Crystals of space group R3m: calculated volume per atom, Young's modulus and Debye temperature

The following table summarises calculated volume per atom, Young's modulus and Debye temperature for 8 crystals of space group R3m, obtained with PET-MAD-S 1.6 in UPET. The column for the mean atomic mass requires no calculation, as its values are determined by the chemical formula alone.

```
crystal     volume per atom (Å³)  Young's modulus (GPa)  elastic Debye temperature (K)  mean atomic mass (u)
K4HgAsP                   36.782                     19                            157                 66.13
NbAuGeC                   17.842                     54                            191                 93.63
NaBiSeS                   25.483                     61                            235                 85.75
NaScNCl                   15.931                    117                            520                 29.35
Al2PN                     14.889                    173                            667                 24.74
GaB6Sb2As5                16.155                    204                            511                 53.77
Si3GeSn2N8                10.097                    386                            784                 36.17
Ti4VC2N3                   9.597                    395                            849                 30.85
```

Of the crystals listed, Ti4VC2N3 has the highest Debye temperature (849 K), while the lowest Debye temperature belongs to K4HgAsP (157 K). The volume per atom and the Debye temperature broadly move in opposite directions. Where the volume per atom is larger, the Debye temperature is usually lower. A counterexample is provided by NaBiSeS, whose volume per atom of 25.483 Å³ is larger than the 17.842 Å³ of NbAuGeC, while its Debye temperature of 235 K is higher than that of NbAuGeC, which is 191 K. For the 4 crystals that contain nitrogen, the Debye temperature averages 705 K. The remaining entries average 274 K.